For 14 crystals that contain nitrogen the table gives band gaps. The numbers were calculated with revTPSS, run in VASP. The atoms sit where a prior PBE relaxation put them. The mean atomic mass column comes from the formula alone, not from the calculations.

```
crystal               band gap (eV)  mean atomic mass (u)
AlInBN3 (P3m1)                  0.8                 32.44
Ta2NbCN2 (Amm2)                 0.0                 82.47
Si3Ge3N8 (Imm2)                 2.1                 29.59
TaNbVN3 (P-6)                   0.0                 61.14
Mg3Ga2N4 (C2/c)                 1.3                 29.82
Mg3In2N4 (C2/c)                 0.1                 39.84
Mg3Al2N4 (C2/c)                 2.7                 20.32
HfSi3Ge2N8 (Cm)                 1.5                 37.15
Ge2SiN4 (I-42d)                 2.4                 32.77
Hf3Si3N8 (Imm2)                 1.4                 52.27
MoN (P6_3mc)                    0.0                 54.98
Hf3NbN4 (R-3m)                  0.0                 85.55
CsRbHf2Cu2N4 (I-42m)            0.2                 75.85
BN (wurtzite)                   5.1                 12.41
```

Band gap and mean atomic mass roughly move against each other: where the band gap is larger, the mean atomic mass is mostly lower. Take HfSi3Ge2N8 and AlInBN3: the band gap is larger for HfSi3Ge2N8 (1.5 eV against 0.8 eV), but the mean atomic mass is higher (37.15 u against 32.44 u). Averaged over the 3 crystals that contain niobium, the band gap is 0.0 eV, against 1.6 eV for the rest. Here only one element changes, down a group, and the band gap falls every time: Mg3Al2N4 2.7 eV, Mg3Ga2N4 1.3 eV, Mg3In2N4 0.1 eV.